All of the numbers in the following table come from calculations with PBEsol, run in CP2K 2026.2. They give the mean nearest-neighbour distance and net spin moment per atom of 9 crystals of four elements.

```
crystal             mean nearest-neighbour distance (Å)  net moment per atom (μB)
ZrCrAgSe4 (P2/m)                                  2.615                      0.43
ZrCrAgS4 (P2/m)                                   2.471                      0.42
MnCu2SnSe4 (I-42m)                                2.448                      0.59
MnCu2SnSe4 (Amm2)                                 2.445                      0.55
Cr3Ag2TeS6 (P-62m)                                2.364                      0.15
VPb2BiO6 (P4/mmm)                                 2.140                      0.10
Sr2TiMnO6 (P4/mmm)                                2.068                      0.30
TiCrCN (Cm)                                       2.059                      0.00
AlRuBi2O6 (R-3)                                   2.039                      0.10
```

If we sort the table by net spin moment per atom, MnCu2SnSe4 (I-42m) comes out on top with 0.59 μB, and TiCrCN sits at the bottom with 0.00 μB. There is a clear trend between the net spin moment per atom and the mean nearest-neighbour distance. On the whole, the crystals with a larger net spin moment per atom also show a larger mean nearest-neighbour distance. An exception can be found in MnCu2SnSe4 (I-42m) and ZrCrAgSe4. With 0.59 μB, MnCu2SnSe4 (I-42m) has a larger net spin moment per atom than ZrCrAgSe4 with 0.43 μB, yet its mean nearest-neighbour distance (2.448 Å) is smaller than the mean nearest-neighbour distance of ZrCrAgSe4 (2.615 Å). We see the same kind of exception when we compare MnCu2SnSe4 (Amm2) with ZrCrAgS4. The net spin moment per atom of MnCu2SnSe4 (Amm2) is larger, 0.55 μB rather than 0.42 μB, but its mean nearest-neighbour distance is smaller, with 2.445 Å for MnCu2SnSe4 (Amm2) and 2.471 Å for ZrCrAgS4.